Band gap and formation energy of crystals that contain fluorine

The table below holds 11 crystals that contain fluorine. Its columns give the band gap and formation energy. The values come from calculations with rev-vdW-DF2 in Quantum ESPRESSO. Unlike the other columns, the mean atomic mass is not computed. It is taken from the formula.

```json
[
  {"crystal": "CuBiNF", "structure": "R3m", "band gap (eV)": 0.000, "mean atomic mass (u)": 76.38, "formation energy (eV/atom)": -0.1942},
  {"crystal": "WAsF", "structure": "P-6m2", "band gap (eV)": 0.000, "mean atomic mass (u)": 92.59, "formation energy (eV/atom)": -0.4038},
  {"crystal": "PtAsF", "structure": "P3m1", "band gap (eV)": 0.466, "mean atomic mass (u)": 96.33, "formation energy (eV/atom)": -0.8278},
  {"crystal": "HgF", "structure": "zinc blende", "band gap (eV)": 0.000, "mean atomic mass (u)": 109.79, "formation energy (eV/atom)": -0.8683},
  {"crystal": "SnH4N2F2", "structure": "C2/m", "band gap (eV)": 3.027, "mean atomic mass (u)": 20.97, "formation energy (eV/atom)": -1.0295},
  {"crystal": "AuSbF4", "structure": "Cmmm", "band gap (eV)": 0.517, "mean atomic mass (u)": 65.79, "formation energy (eV/atom)": -1.4751},
  {"crystal": "As2I2F11", "structure": "C2", "band gap (eV)": 0.000, "mean atomic mass (u)": 40.84, "formation energy (eV/atom)": -1.7887},
  {"crystal": "KScH2F2", "structure": "R3m", "band gap (eV)": 3.386, "mean atomic mass (u)": 20.68, "formation energy (eV/atom)": -1.9859},
  {"crystal": "SnPbF4", "structure": "C222_1", "band gap (eV)": 3.280, "mean atomic mass (u)": 66.98, "formation energy (eV/atom)": -2.4051},
  {"crystal": "Li2MgHgF6", "structure": "P4/mmm", "band gap (eV)": 0.228, "mean atomic mass (u)": 35.28, "formation energy (eV/atom)": -2.4126},
  {"crystal": "SrBeF4", "structure": "Pmmn", "band gap (eV)": 7.205, "mean atomic mass (u)": 28.77, "formation energy (eV/atom)": -3.7503}
]
```

Compare SnPbF4 with Li2MgHgF6. The formation energy is almost equal, -2.4051 eV/atom against -2.4126 eV/atom. The band gap, however, is 3.280 eV against 0.228 eV. Crystals with a higher formation energy mostly have a smaller band gap. This is a tendency, not a strict rule. One exception is PtAsF against As2I2F11. PtAsF has the higher formation energy (-0.8278 eV/atom against -1.7887 eV/atom). Yet its band gap is larger: 0.466 eV against 0.000 eV. The mean band gap is 0.155 eV for the 3 crystals that contain arsenic. It is 2.205 eV for the others.